### Data memo: distance to the site's neighbours, change in volume per atom and density of states near the Fermi level of point defects in crystals that contain titanium

Below are calculated values of distance to the site's neighbours, change in volume per atom and density of states near the Fermi level for 19 point defects in crystals that contain titanium. All calculations used r2SCAN in the unnamed plane-wave code.

| crystal | crystal structure | defect | mean distance to neighbours (Å) | change in volume (%) | DOS within 0.4 eV of the Fermi level (states/eV per atom) |
|---|---|---|---|---|---|
| Hf4TiC5 | R-3m | 20% B | 2.3598 | 2.300 | 0.174 |
| Ti3WC4 | R-3m | Zr-doped, cell of 32 atoms | 2.2426 | 1.827 | 0.257 |
| TiCoNiSi6 | P3m1 | Fe-doped, cell of 36 atoms | 2.2818 | 0.146 | 0.274 |
| TiNbAl6 | Cmmm | 4.17% Sn | 2.8865 | 1.245 | 0.277 |
| TiWC2 | R-3m | B-doped, cell of 52 atoms | 2.1896 | 0.303 | 0.316 |
| Ti2CN | R-3m | O-doped, cell of 28 atoms | 2.2054 | 0.255 | 0.319 |
| HfTi2CN2 | Imm2 | Zr-doped, cell of 30 atoms | 2.2447 | 1.785 | 0.331 |
| Ti3Nb2CN4 | Cm | 25% Ta | 2.1726 | -0.090 | 0.385 |
| TiN | rock salt | S-doped, cell of 32 atoms | 2.3347 | 3.886 | 0.407 |
| Ti4O5 | I4/m | Nb-doped, cell of 36 atoms | 2.1477 | 1.157 | 0.435 |
| Ti2Al2Cu2PtIr | P-4m2 | Si-doped, cell of 32 atoms | 2.6097 | -0.440 | 0.467 |
| TiAg | P4/nmm | Hf-doped, cell of 32 atoms | 2.9179 | 0.995 | 0.509 |
| Ti3NiSi4 | Pm | 6.25% Ge | 2.6228 | 0.495 | 0.510 |
| Ti2SbP | P6_3/mmc | Sn-doped, cell of 32 atoms | 2.8413 | 0.084 | 0.515 |
| TiAl3 | Cu3Au type | Nb-doped, cell of 32 atoms | 2.8143 | 0.190 | 0.519 |
| Ti3WSi2Ge2 | Pm | Zn-doped, cell of 32 atoms | 2.7706 | 0.263 | 0.572 |
| Ti3AlC | Pm-3m | B-doped, cell of 35 atoms | 2.1235 | 0.880 | 0.604 |
| Ti3Ta2Si3 | Ama2 | Sb-doped, cell of 32 atoms | 2.8466 | 1.869 | 0.701 |
| TiNi | P2_1/m | 8.33% Ag, −1.5% biaxial strain in the (010) plane | 2.6938 | 1.670 | 0.780 |

Sorting by density of states near the Fermi level gives no clear ordering of the change in volume per atom. Of all entries, S-doped TiN has the largest change in volume per atom (3.886 %). The smallest belongs to Si-doped Ti2Al2Cu2PtIr (-0.440 %).